Using LDA in SIESTA, we calculate the maximum atomic spin moment and density of states near the Fermi level for each of 8 films that contain gold. The table shows the values. The crystal structures come from an earlier relaxation with PBEsol.

```
crystal        crystal structure                     film  max. spin moment of an atom (μB)  DOS within 0.2 eV of the Fermi level (states/eV per atom)
TiAu(110)                      –   7 Å, Au at the surface                              0.66                                                        1.3
Mn2Au5(100)                 C2/m                    4.5 Å                              4.14                                                        0.5
MnAu4(110)                  I4/m                   13.6 Å                              3.93                                                        0.4
Ti3Au2Pt(110)                  –   7 Å, Pt at the surface                              0.28                                                        1.3
Ti3CuAu2(110)                  –   7 Å, Cu at the surface                              0.69                                                        1.4
NiAgAu(0001)                   –  14 Å, Ni at the surface                              0.55                                                        1.3
Ti3Au2Pd(110)                  –   7 Å, Pd at the surface                              0.46                                                        1.4
MnZn2Au(110)              P4/mmm                    7.8 Å                              3.53                                                        0.6
```

In most cases, a higher density of states near the Fermi level goes with a smaller maximum atomic spin moment. The tendency does not hold for Ti3CuAu2(110) and Ti3Au2Pt(110). Although Ti3CuAu2(110) has the higher density of states near the Fermi level of the two, 1.4 states/eV per atom against 1.3 states/eV per atom, its maximum atomic spin moment of 0.69 μB is larger than the 0.28 μB of Ti3Au2Pt(110). The 3 crystals that contain manganese have a mean maximum atomic spin moment of 3.87 μB, the others one of 0.53 μB.